What follows is a table of maximum atomic spin moment and volume per atom for 8 crystals of space group R-3m, computed with PBE+U in VASP. The mean atomic mass is not a result of the calculations. It follows directly from the formula.

\begin{tabular}{lrrr}
\hline
crystal & max. spin moment of an atom (μB) & mean atomic mass (u) & volume per atom (Å³) \\
\hline
Rb2SrCo2F8 & 2.7 & 41 & 18.6 \\
Cs2Co3CuF12 & 3.1 & 41 & 15.8 \\
Ca2Mg2MnO5 & 4.6 & 26 & 11.7 \\
Rb4Ni3HgF12 & 1.8 & 47 & 16.7 \\
Cs2SrCo2F8 & 2.7 & 48 & 20.0 \\
K2SrCo2F8 & 2.8 & 34 & 17.5 \\
Cs4MgFe3F12 & 3.8 & 48 & 17.1 \\
Cs4Mn3HgF12 & 4.7 & 56 & 19.4 \\
\hline
\end{tabular}

The maximum atomic spin moment is largest for Cs4Mn3HgF12 (4.7 μB) and smallest for Rb4Ni3HgF12 (1.8 μB). The maximum atomic spin moment does not follow the volume per atom in any obvious way in this set. If you separate out the 4 crystals that contain cobalt, their mean maximum atomic spin moment is 2.8 μB, compared with 3.7 μB for the rest.